Calculations with RPBE in GPAW supplied the density and mean nearest-neighbour distance for the 16 crystals that contain bismuth listed here. Unlike the other columns, the mean atomic mass was not calculated but derived from each formula.

```
crystal               mean atomic mass (u)  density (g/cm³)  mean nearest-neighbour distance (Å)
LaAl2BiO6 (Fm-3m)                     49.8              7.3                                2.078
Ti4GaBiC2 (P-6m2)                     61.8              6.7                                2.359
NaBiF4 (R-3m)                         51.3              5.1                                2.393
Ga2BiAs (P-4m2)                      105.8              6.0                                2.633
Cu2SnBi (P-6m2)                      113.7              8.8                                2.688
AlGaBi2 (P-4m2)                      128.7              6.2                                2.816
AuPd3SnBi (P3m1)                     140.7             12.0                                2.836
PtBi (NiAs type)                     202.0             13.9                                2.867
YPtBi (half-Heusler)                 164.3             10.5                                2.940
Li3Bi (Fm-3m)                         57.4              4.8                                2.948
ScBi (rock salt)                     127.0              7.5                                3.044
LuBi (rock salt)                     192.0             10.2                                3.151
YBi (rock salt)                      148.9              7.6                                3.194
LaBi (rock salt)                     173.9              7.6                                3.363
In3Bi (Fm-3m)                        138.4              7.5                                3.408
LaBi3 (Cu3Au type)                   191.5              9.7                                3.586
```

Broadly speaking, mean nearest-neighbour distance and mean atomic mass increase together in this table. The tendency does not hold everywhere. For In3Bi, the mean nearest-neighbour distance is 3.408 Å, above the 2.867 Å of PtBi, but the mean atomic mass of In3Bi, 138.4 u, is lower than that of PtBi, 202.0 u. In the series ScBi 3.044 Å, YBi 3.194 Å, LaBi 3.363 Å, only one element changes, moving down a group of the periodic table, and the mean nearest-neighbour distance rises at every step.